Worked example: band gap and density for crystals that contain sulfur

This exercise uses calculated data for 19 crystals that contain sulfur. The table gives band gap and density, obtained with r2SCAN+rVV10 in the unnamed plane-wave code. The calculations do not produce the mean atomic mass. That value is fixed by the composition of each crystal.

\begin{tabular}{lrrrr}
\hline
crystal & structure & band gap (eV) & mean atomic mass (u) & density (g/cm³) \\
\hline
MgZnSeS & P3m1 & 2.31 & 50.18 & 3.7 \\
Zn5TeSe3S & Imm2 & 1.60 & 72.35 & 5.3 \\
Sn2SeS3 & P-3m1 & 1.49 & 68.76 & 4.8 \\
Al4Si4TeS3 & Pm & 1.39 & 37.00 & 2.7 \\
SnSeS & C2/m & 1.23 & 76.58 & 5.1 \\
Ge2SeS & Pmn2\_1 & 1.19 & 64.07 & 4.7 \\
WS2 & R3m & 1.16 & 82.65 & 7.6 \\
W4S3O5 & Cm & 1.16 & 75.96 & 8.6 \\
Hf2SeS3 & P3m1 & 0.94 & 88.69 & 6.4 \\
W2MoS6 & P3m1 & 0.93 & 72.89 & 6.7 \\
Ca3GeS & Imma & 0.90 & 44.98 & 2.7 \\
CdHgS2 & P3m1 & 0.56 & 94.28 & 6.2 \\
Pb6Te3Se2S & Pmm2 & 0.52 & 151.33 & 8.1 \\
ZnSnSeS & Pmc2\_1 & 0.51 & 73.78 & 4.5 \\
HfTi2GeS8 & Pmm2 & 0.41 & 50.28 & 3.9 \\
GeSb2Te2S2 & I-4m2 & 0.00 & 90.78 & 5.4 \\
Nb3MoS8 & Imm2 & 0.00 & 52.60 & 4.5 \\
In4Te3S3 & C2/m & 0.00 & 93.83 & 5.6 \\
SrNiS2O & Cmcm & 0.00 & 45.29 & 4.5 \\
\hline
\end{tabular}

Next we compare the mean atomic mass with the density. Crystals with a higher mean atomic mass mostly have a higher density as well. CdHgS2 and W4S3O5 run against this tendency. Although CdHgS2 has the higher mean atomic mass (94.28 u, compared with 75.96 u for W4S3O5), its density of 6.2 g/cm³ is lower than the 8.6 g/cm³ of W4S3O5. The density of a crystal is its mean atomic mass divided by its volume per atom. For CdHgS2 the mean atomic mass is the larger one. Its volume per atom, however, is 25.33 Å³, compared with 14.69 Å³ for W4S3O5. This larger volume makes CdHgS2 the less dense of the two. Two crystals can match in the mean atomic mass and still differ in the density. For SnSeS and W4S3O5 the mean atomic masses are 76.58 u and 75.96 u. The densities are 5.1 g/cm³ and 8.6 g/cm³.